### Table of density and volume per atom for elemental crystals

For 19 elemental crystals, the table gives the density and volume per atom as calculated in VASP 6.6.1 at the BLYP level.

| crystal | structure | density (g/cm³) | volume per atom (Å³) |
|---|---|---|---|
| B | bcc | 2.8 | 6.5 |
| B | P6_3/mmc | 2.2 | 8.0 |
| Rh | Pm-3n | 11.1 | 15.4 |
| Re | fcc | 19.7 | 15.7 |
| H | I4/mmm | 0.1 | 15.8 |
| Al | P6_3/mmc | 2.6 | 17.5 |
| Ti | fcc | 4.5 | 17.7 |
| Ti | hcp | 4.5 | 17.8 |
| Li | P6/mmm | 0.6 | 19.8 |
| Li | bcc | 0.6 | 19.9 |
| Ge | Fmmm | 5.5 | 21.8 |
| Ir | diamond | 14.0 | 22.8 |
| Se | fcc | 5.7 | 23.0 |
| Sc | bcc | 3.0 | 25.3 |
| Sb | bcc | 6.7 | 30.0 |
| La | fcc | 5.8 | 40.0 |
| Na | Pm-3m | 0.9 | 41.0 |
| Ca | Pm-3m | 1.5 | 45.5 |
| K | P6_3/mmc | 0.9 | 76.2 |

K has the largest volume per atom in the table, 76.2 Å³, and B (bcc) has the smallest volume per atom, 6.5 Å³. No clear trend links the density to the volume per atom across these crystals. Density equals the mean atomic mass divided by the volume per atom. With the mass in u and the volume in Å³, multiplying by 1.6605 gives the density in g/cm³.